**On the mean nearest-neighbour distance and lattice parameter c of crystals of space group I-42d that contain tellurium**

The table below lists the mean nearest-neighbour distance and lattice parameter c of 7 crystals of space group I-42d that contain tellurium, which I calculated with WC in SIESTA.

| crystal | mean nearest-neighbour distance (Å) | c (Å) |
|---|---|---|
| B2TeC | 1.86 | 8.81 |
| GaCuTe2 | 2.59 | 12.08 |
| InCuTe2 | 2.64 | 12.52 |
| AlAgTe2 | 2.67 | 12.11 |
| GaAgTe2 | 2.68 | 12.19 |
| AgInTe2 | 2.78 | 12.87 |
| MgCdTe2 | 2.80 | 13.01 |

If we sort the table by mean nearest-neighbour distance, B2TeC comes at one end with 1.86 Å and MgCdTe2 at the other with 2.80 Å. Broadly, I see lattice parameter c and mean nearest-neighbour distance rising and falling together here, in the sense that a larger lattice parameter c tends to come with a larger mean nearest-neighbour distance. I would point to InCuTe2 and AlAgTe2 as a case that goes against this. Although InCuTe2 has the larger lattice parameter c (12.52 Å, compared with 12.11 Å), its mean nearest-neighbour distance (2.64 Å) is smaller than that of AlAgTe2 (2.67 Å).